Computed minimum optical phonon frequency and minimum direct gap for a set of crystals of space group Cmcm

The following table lists 8 crystals of space group Cmcm together with their minimum optical phonon frequency and minimum direct gap, values that were obtained from r2SCAN calculations carried out in VASP.

| crystal | min. optical phonon at Γ (cm⁻¹) | minimum direct gap (eV) |
|---|---|---|
| CuAgSe | 27.3 | 0.2 |
| CuAgS | 25.2 | 0.5 |
| Si | 59.3 | 0.8 |
| K2PdAs2 | 44.4 | 0.9 |
| Cs2PdAs2 | 36.3 | 1.2 |
| ThKCuS3 | 48.3 | 2.3 |
| VAlO4 | 187.0 | 3.5 |
| VGaO4 | 156.4 | 3.6 |

Within this set, VAlO4 has the highest minimum optical phonon frequency, at 187.0 cm⁻¹, whereas CuAgS has the lowest minimum optical phonon frequency, at 25.2 cm⁻¹. Looking across the table, the minimum direct gap is mostly larger where the minimum optical phonon frequency is higher, even if this does not hold for every pair of crystals. An exception can be seen in Si compared with Cs2PdAs2, since Si has a higher minimum optical phonon frequency (59.3 cm⁻¹ as opposed to 36.3 cm⁻¹) but a smaller minimum direct gap (0.8 eV as opposed to 1.2 eV).